Computed mean nearest-neighbour distance, longitudinal speed of sound and Debye temperature for crystals of space group Cm

For 9 crystals of space group Cm, we calculated the mean nearest-neighbour distance, longitudinal speed of sound and Debye temperature with MACE-MPA-0, using MACE, and the results are collected in the table below. No calculation is needed for the mean atomic mass, which follows from the formula of each crystal.

\begin{tabular}{lrrrr}
\hline
crystal & mean nearest-neighbour distance (Å) & mean atomic mass (u) & longitudinal speed of sound (km/s) & elastic Debye temperature (K) \\
\hline
B6PN5 & 1.61 & 13.82 & 12.822 & 1295.6 \\
Ta2Nb3N5 & 2.22 & 71.07 & 7.675 & 600.9 \\
Sc2SiSnO7 & 1.83 & 31.70 & 6.709 & 478.1 \\
Ta3NbC5 & 2.18 & 77.31 & 6.298 & 527.3 \\
MgZn5O6 & 2.00 & 37.27 & 6.061 & 414.3 \\
Al5CoIr & 2.53 & 55.15 & 5.254 & 360.7 \\
AlIn2As2P & 2.48 & 72.91 & 4.734 & 273.9 \\
NaLi2C3N3O3 & 1.46 & 13.58 & 4.518 & 280.1 \\
Zn2Cd2HgTe5 & 2.76 & 119.42 & 3.147 & 165.7 \\
\hline
\end{tabular}

The values of the longitudinal speed of sound span from 3.147 km/s, found for Zn2Cd2HgTe5, to 12.822 km/s, found for B6PN5. There is a broad tendency for the Debye temperature to be higher in crystals whose longitudinal speed of sound is higher. The trend does not hold for Sc2SiSnO7 and Ta3NbC5. Although the longitudinal speed of sound of Sc2SiSnO7, 6.709 km/s, is higher than that of Ta3NbC5, 6.298 km/s, its Debye temperature is lower, at 478.1 K against 527.3 K. For the 3 crystals that contain nitrogen, the mean longitudinal speed of sound comes to 8.338 km/s, against 5.367 km/s for all others.